Below are 10 films with (11-20) faces. Their surface energy and mean nearest-neighbour distance come from PET-OMAD-S+D3(BJ) calculations carried out in UPET.

| crystal | crystal structure | film | surface energy (J/m²) | mean nearest-neighbour distance (Å) |
|---|---|---|---|---|
| GaAlN2(11-20) | P3m1 | 7.9 Å | 2.534 | 1.86 |
| AlGa2P3(11-20) | P3m1 | 5.8 Å | 1.255 | 2.32 |
| MgZnHgS3(11-20) | P3m1 | 4.0 Å | 0.500 | 2.28 |
| Al4C3(11-20) | R-3m | 8.4 Å | 2.450 | 1.95 |
| Hg3TeS2(11-20) | P3m1 | 6.4 Å | 0.401 | 2.53 |
| ZnCdTeSe(11-20) | P3m1 | 6.4 Å | 0.427 | 2.50 |
| Al2InP3(11-20) | P3m1 | 7.9 Å | 1.127 | 2.36 |
| AlBN2(11-20) | P3m1 | 10.0 Å | 1.383 | 1.60 |
| Al5AsP4(11-20) | R3m | 7.8 Å | 1.230 | 2.34 |
| MgZnO2(11-20) | R-3m | 7.6 Å | 2.451 | 2.04 |

A higher surface energy tends to go with a smaller mean nearest-neighbour distance in this table. For Al5AsP4(11-20) and MgZnHgS3(11-20), the surface energy is 1.230 J/m² and 0.500 J/m², and the mean nearest-neighbour distance is 2.34 Å and 2.28 Å. Here the crystal with the higher surface energy has the larger mean nearest-neighbour distance, against the tendency. Another exception is MgZnO2(11-20) compared with AlBN2(11-20). Although MgZnO2(11-20) has the higher surface energy, 2.451 J/m² against 1.383 J/m² for AlBN2(11-20), it has a larger mean nearest-neighbour distance: 2.04 Å against 1.60 Å. The 6 crystals that contain aluminium have a mean surface energy of 1.663 J/m², the others one of 0.945 J/m².